For 9 crystals of space group Cm that contain nitrogen we calculated band gap and effective electron mass with PBEsol, using ABINIT 10.8.3, and collected the results in the table. The mean atomic mass is fixed by the chemical formula rather than computed. Calculations of this kind do not show whether all of these crystals can be made, and some of them exist only on paper.

| crystal | mean atomic mass (u) | band gap (eV) | electron mass (mₑ) |
|---|---|---|---|
| Sc5AlN6 | 28.0 | 0.6 | 0.414 |
| Al2GaP2N | 33.3 | 0.4 | 0.359 |
| Y4Sc2GaInN8 | 46.4 | 0.7 | 0.307 |
| Al5Ga3N8 | 28.5 | 3.2 | 0.260 |
| AlGa4InN6 | 42.1 | 1.6 | 0.166 |
| AlGaInN3 | 42.3 | 1.3 | 0.161 |
| YGa4InN6 | 47.2 | 1.3 | 0.145 |
| Al2GaIn3N6 | 46.0 | 0.8 | 0.122 |
| Al2GaIn5N8 | 50.6 | 0.6 | 0.094 |

- Of all entries, Sc5AlN6 has the largest effective electron mass (0.414 mₑ) and Al2GaIn5N8 the smallest effective electron mass (0.094 mₑ).
- The mean atomic mass and the effective electron mass tend to move in opposite directions: a higher mean atomic mass usually comes with a smaller effective electron mass.
- The tendency does not hold for Y4Sc2GaInN8 and AlGa4InN6. The mean atomic mass of Y4Sc2GaInN8 is higher, at 46.4 u against 42.1 u, but its effective electron mass is larger: 0.307 mₑ against 0.166 mₑ.
- The mean atomic mass hardly differs between Sc5AlN6 and Al5Ga3N8, at 28.0 u and 28.5 u, while the effective electron mass is 0.414 mₑ for Sc5AlN6 and 0.260 mₑ for Al5Ga3N8.
- Of the crystals in the table, 6 contain indium. Their mean effective electron mass is 0.166 mₑ, and that of the others is 0.344 mₑ.